## Crystals of space group P2/m and their calculated density, volume per atom and formation energy

The table below lists the density, volume per atom and formation energy of 11 crystals of space group P2/m, as calculated with PBEsol in VASP 6.6.1. No calculation is needed for the mean atomic mass, since it follows from the formula alone.

```
crystal     mean atomic mass (u)  density (g/cm³)  volume per atom (Å³)  formation energy (eV/atom)
Al6NiCu4Ru                    48              5.9                 13.52                      -0.257
TiRu2WO8                      47              7.3                 10.59                      -1.845
MnFeCo2                       57              8.7                 10.93                       0.095
Ag2Au2Pt                     161             16.4                 16.30                      -0.044
Ta3WO8                        71             10.3                 11.53                      -2.485
NiAu2Pt                      162             18.0                 14.94                       0.087
MnNiPdPt                     104             12.8                 13.51                      -0.099
V4GeSn3                       79              6.9                 19.04                       0.256
TiCrAgS4                      48              4.4                 17.98                      -0.851
Cu3AuGe4                      85              8.7                 16.14                       0.034
ZrNb7N8                       53              8.3                 10.66                      -1.314
```

Comparing the columns shows that a higher mean atomic mass mostly accompanies a higher density, even if the pattern has exceptions. One exception is MnFeCo2 compared with V4GeSn3. Although the density of MnFeCo2 is higher, at 8.7 g/cm³ against 6.9 g/cm³, its mean atomic mass of 57 u is lower than the 79 u of V4GeSn3. Density is the mean atomic mass divided by the volume per atom, so a crystal with heavier atoms can still be less dense if each atom has enough room. This is the case for V4GeSn3: its volume per atom is 19.04 Å³, while that of MnFeCo2 is 10.93 Å³. Averaged over the 3 crystals that contain platinum, the density is 15.7 g/cm³. For the rest of the table the mean is 7.6 g/cm³. Looking at the density column, NiAu2Pt stands at the top with 18.0 g/cm³, whereas TiCrAgS4, at 4.4 g/cm³, has the lowest density of the table.